## Crystals of space group Immm: calculated density and mean nearest-neighbour distance

The table below lists the density and mean nearest-neighbour distance of 13 crystals of space group Immm, as calculated with PET-OMAD-S in UPET 0.3.1. Unlike the other columns, the mean atomic mass derives from the chemical formula alone.

| crystal | density (g/cm³) | mean atomic mass (u) | mean nearest-neighbour distance (Å) |
|---|---|---|---|
| Sc4AlN5 | 4.3 | 28 | 2.17 |
| Sr2CuO3 | 5.6 | 48 | 2.12 |
| La2YSe3 | 6.5 | 101 | 2.92 |
| La3Si2N3O4 | 6.7 | 48 | 2.11 |
| Y2InN3 | 6.7 | 56 | 2.38 |
| YGa4N5 | 6.9 | 44 | 2.10 |
| BiSbTe3 | 7.5 | 143 | 3.06 |
| Cd2CuO3 | 7.8 | 56 | 2.03 |
| SiPb3O8 | 8.6 | 65 | 1.94 |
| ZrTa6C7 | 13.4 | 90 | 2.22 |
| Hf3CN2 | 13.7 | 96 | 2.26 |
| VPt2 | 17.3 | 147 | 2.67 |
| Pt2Mo | 18.1 | 162 | 2.72 |

A tendency is apparent: where the mean atomic mass is higher, the mean nearest-neighbour distance is usually larger as well. One exception is SiPb3O8, compared with Sc4AlN5. Although the mean atomic mass of SiPb3O8 is higher (65 u against 28 u), its mean nearest-neighbour distance (1.94 Å) is smaller than that of Sc4AlN5 (2.17 Å). The mean nearest-neighbour distance ranges from 1.94 Å for SiPb3O8 to 3.06 Å for BiSbTe3.